For 10 zinc-doped crystals, the table gives the change in volume per atom and distance to the site's neighbours. The calculations used SevenNet-0+D3(BJ) as implemented in SevenNet.

| crystal | crystal structure | defect | change in volume (%) | mean distance to neighbours (Å) |
|---|---|---|---|---|
| In4TeSe2S | P3m1 | Zn-doped, cell of 32 atoms | -0.88 | 2.54 |
| GaInSe2 | R3m | Zn-doped, cell of 28 atoms | -0.88 | 2.47 |
| Ga3InSe4 | P3m1 | Zn-doped, cell of 32 atoms | -0.08 | 2.47 |
| GaAgSe2 | I-42d | Zn-doped, cell of 40 atoms | -0.16 | 2.44 |
| Al4As3P | P-43m | Zn-doped, cell of 32 atoms | 0.11 | 2.44 |
| AlGa5P6 | P3m1 | Zn-doped, cell of 36 atoms | 0.21 | 2.36 |
| MgIn4HgS8 | F-43m | Zn-doped, cell of 56 atoms | -1.14 | 2.35 |
| Al3Ga2InN6 | P3m1 | Zn-doped, cell of 36 atoms | 1.28 | 2.06 |
| ScAl2InO6 | P-3m1 | Zn-doped, cell of 30 atoms | 2.24 | 2.06 |
| Al5HO8 | P6_3mc | Zn-doped, cell of 28 atoms | 2.38 | 2.03 |

There is a tendency for the change in volume per atom to decrease as the distance to the site's neighbours increases. The tendency does not hold for Zn-doped Ga3InSe4 and Zn-doped MgIn4HgS8. Although the distance to the site's neighbours of Zn-doped Ga3InSe4 is larger (2.47 Å against 2.35 Å), its change in volume per atom is larger (-0.08 % against -1.14 %).

The distance to the site's neighbours is largest for Zn-doped In4TeSe2S and smallest for Zn-doped Al5HO8. Crystals that contain aluminium (5 of them) have a mean distance to the site's neighbours of 2.19 Å, compared with 2.45 Å for the others.